The entries in the table are the density and mean nearest-neighbour distance of 14 crystals of three elements, computed with MACE-MPA-0 in MACE 0.3.16. The mean atomic mass is simply obtained from the formula, whereas the other values come from the calculations.

```json
[
  {"crystal": "Hg2Pb3Te5", "structure": "C2/m", "density (g/cm³)": 8.303, "mean atomic mass (u)": 166.08, "mean nearest-neighbour distance (Å)": 3.11},
  {"crystal": "TaVO5", "structure": "P2_1/m", "density (g/cm³)": 5.528, "mean atomic mass (u)": 44.56, "mean nearest-neighbour distance (Å)": 1.83},
  {"crystal": "MnCrSe2", "structure": "P-3m1", "density (g/cm³)": 5.694, "mean atomic mass (u)": 66.22, "mean nearest-neighbour distance (Å)": 2.67},
  {"crystal": "Mg4Ga2O7", "structure": "P6_3/mmc", "density (g/cm³)": 3.813, "mean atomic mass (u)": 26.82, "mean nearest-neighbour distance (Å)": 1.98},
  {"crystal": "Ba2ZnN2", "structure": "I4/mmm", "density (g/cm³)": 5.332, "mean atomic mass (u)": 73.61, "mean nearest-neighbour distance (Å)": 2.16},
  {"crystal": "Ta2CoO6", "structure": "C2/m", "density (g/cm³)": 7.522, "mean atomic mass (u)": 57.43, "mean nearest-neighbour distance (Å)": 1.90},
  {"crystal": "Si2SnO6", "structure": "C222", "density (g/cm³)": 3.031, "mean atomic mass (u)": 30.10, "mean nearest-neighbour distance (Å)": 1.66},
  {"crystal": "Na2Si2O5", "structure": "Ccc2", "density (g/cm³)": 2.362, "mean atomic mass (u)": 20.24, "mean nearest-neighbour distance (Å)": 1.78},
  {"crystal": "GaInTe3", "structure": "Cc", "density (g/cm³)": 5.468, "mean atomic mass (u)": 113.47, "mean nearest-neighbour distance (Å)": 2.69},
  {"crystal": "WMoN", "structure": "I4_1md", "density (g/cm³)": 13.331, "mean atomic mass (u)": 97.93, "mean nearest-neighbour distance (Å)": 2.12},
  {"crystal": "ZrHfO", "structure": "P2/m", "density (g/cm³)": 10.002, "mean atomic mass (u)": 95.24, "mean nearest-neighbour distance (Å)": 2.31},
  {"crystal": "Ga3InP4", "structure": "P3m1", "density (g/cm³)": 4.148, "mean atomic mass (u)": 55.99, "mean nearest-neighbour distance (Å)": 2.41},
  {"crystal": "Nb2CN", "structure": "P-3m1", "density (g/cm³)": 7.907, "mean atomic mass (u)": 52.96, "mean nearest-neighbour distance (Å)": 2.22},
  {"crystal": "VMoN2", "structure": "P6_3/mmc", "density (g/cm³)": 7.725, "mean atomic mass (u)": 43.73, "mean nearest-neighbour distance (Å)": 2.10}
]
```

The mean atomic mass and the mean nearest-neighbour distance go roughly hand in hand: a higher mean atomic mass usually comes with a larger mean nearest-neighbour distance. An exception is found in WMoN and Ga3InP4, where the crystal with the higher mean atomic mass, WMoN (97.93 u against 55.99 u), has the smaller mean nearest-neighbour distance, 2.12 Å against 2.41 Å. Of the crystals listed, Hg2Pb3Te5 has the largest mean nearest-neighbour distance, 3.11 Å, and Si2SnO6 the smallest, 1.66 Å.